### Results for crystals that contain germanium: formation energy, maximum zone-centre phonon frequency without LO shift and volume per atom

For 11 crystals that contain germanium, the table gives the formation energy, maximum zone-centre phonon frequency without LO shift and volume per atom as calculated with PET-OMat-S in UPET 0.3.1.

```
crystal     structure  formation energy (eV/atom)  max. phonon at Γ, no LO shift (cm⁻¹)  volume per atom (Å³)
Si3Ge2SnC2       Amm2                        0.41                                 728.5                 16.89
Si5Ge            Imm2                        0.01                                 495.8                 20.88
Si2Ge            P3m1                        0.02                                 476.9                 21.40
AlFe2Co4Ge     P4/nmm                       -0.27                                 352.4                 11.67
Pt2SiGe          Pmma                       -0.47                                 330.6                 15.75
ThPt2Ge2       I4/mmm                       -0.82                                 248.8                 19.43
ThCu2Ge2       I4/mmm                       -0.50                                 240.3                 17.77
GaInGeSe4       I-4m2                       -0.28                                 210.3                 24.22
Ga2GeTe4        I-4m2                       -0.07                                 195.5                 28.53
Ge2Sn3Pb9         R3m                        0.23                                 183.3                 39.07
GeSnTeSe       P4/mmm                       -0.18                                  97.6                 27.93
```

No crystal here exceeds Si3Ge2SnC2 in maximum zone-centre phonon frequency without LO shift, and none falls below GeSnTeSe. Crystals with a higher maximum zone-centre phonon frequency without LO shift tend to have a smaller volume per atom, though not without exception. The tendency does not hold for Si5Ge and Pt2SiGe. Although Si5Ge has a higher maximum zone-centre phonon frequency without LO shift (495.8 cm⁻¹, compared with 330.6 cm⁻¹), its volume per atom is larger: 20.88 Å³ against 15.75 Å³. Taking the 4 crystals that contain silicon as a group, their mean maximum zone-centre phonon frequency without LO shift is 507.9 cm⁻¹, against 218.3 cm⁻¹ for all others.